Calculated electron affinity and ionisation energy for films with (001) faces

The electron affinity and ionisation energy given here for 8 films with (001) faces were obtained by calculation, using RPBE as implemented in VASP 6.6.1. The geometries were not relaxed with the method used for the values here, but with PBEsol.

| crystal | crystal structure | film | electron affinity (eV) | ionisation energy (eV) |
|---|---|---|---|---|
| BaSeS3(001) | P2_1/m | 13.6 Å | 3.631 | 4.83 |
| Hf3W2O10(001) | – | 8 Å, W at the surface | 3.323 | 3.66 |
| RuWO4(001) | P-42_1m | 17.0 Å | 5.104 | 5.19 |
| SnO2(001) | Pa-3 | 7.7 Å | 6.213 | 7.05 |
| GaInO3(001) | C2/m | 11.8 Å | 5.642 | 6.33 |
| Zr2Hf3O10(001) | – | 8 Å, Zr at the surface | 1.866 | 4.89 |
| TiGe2O6(001) | C2 | 17.3 Å | 4.517 | 8.20 |
| Ta3N5(001) | Cmcm | 10.2 Å | 3.281 | 4.53 |

The highest ionisation energy in the table belongs to TiGe2O6(001), at 8.20 eV. The lowest belongs to Hf3W2O10(001), at 3.66 eV. As a general tendency, the electron affinity is larger where the ionisation energy is higher. Not every pair follows the trend. Zr2Hf3O10(001), whose ionisation energy is higher than that of Hf3W2O10(001) (4.89 eV versus 3.66 eV), has an electron affinity of 1.866 eV, which is smaller than the 3.323 eV found for Hf3W2O10(001). BaSeS3(001) and Zr2Hf3O10(001) have nearly the same ionisation energy (4.83 eV and 4.89 eV), but clearly different values of the electron affinity: 3.631 eV and 1.866 eV.